# On the volume per atom and density of crystals that contain tantalum

In this table you will find 12 crystals that contain tantalum. I computed their volume per atom and density with RPBE, running VASP 6.6.1. The mean atomic mass is taken from the formula, so it is not a calculated result like the rest of the table.

| crystal | structure | volume per atom (Å³) | mean atomic mass (u) | density (g/cm³) |
|---|---|---|---|---|
| TaMoN2 | Pmm2 | 10.7 | 76 | 11.81 |
| TaWN2 | Pmm2 | 10.7 | 98 | 15.18 |
| TaN | NiAs type | 11.1 | 97 | 14.61 |
| Ta3NbV2N6 | P3 | 11.1 | 68 | 10.23 |
| Hf2TiTaN4 | I-4m2 | 11.2 | 80 | 11.94 |
| TaNbC2 | P-6 | 12.6 | 74 | 9.84 |
| Ti2TaNbAl8Ni4 | Fmm2 | 15.0 | 51 | 5.69 |
| Ta2NbGe6 | C222 | 16.8 | 99 | 9.78 |
| TaAl2 | P6_222 | 17.2 | 78 | 7.57 |
| TaAs2 | P6_222 | 17.3 | 110 | 10.56 |
| TaNbP2 | P-6 | 18.6 | 84 | 7.51 |
| Cs2TaBiS6 | Fm-3m | 29.8 | 85 | 4.72 |

Where the density is higher, the volume per atom is mostly smaller. I would point to TaAs2 and Ti2TaNbAl8Ni4 as a case that goes against this. Although TaAs2 has the higher density (10.56 g/cm³, compared with 5.69 g/cm³), its volume per atom (17.3 Å³) is larger than that of Ti2TaNbAl8Ni4 (15.0 Å³). The larger volume per atom of TaAs2 would suggest a lower density, but its atoms are heavier on average (110 u against 51 u for Ti2TaNbAl8Ni4). That is what makes TaAs2 the denser of the two. The mean density is 12.75 g/cm³ for the 5 crystals that contain nitrogen and 7.95 g/cm³ for all others. At one end of the range in density stands TaWN2 with 15.18 g/cm³, at the other Cs2TaBiS6 with 4.72 g/cm³.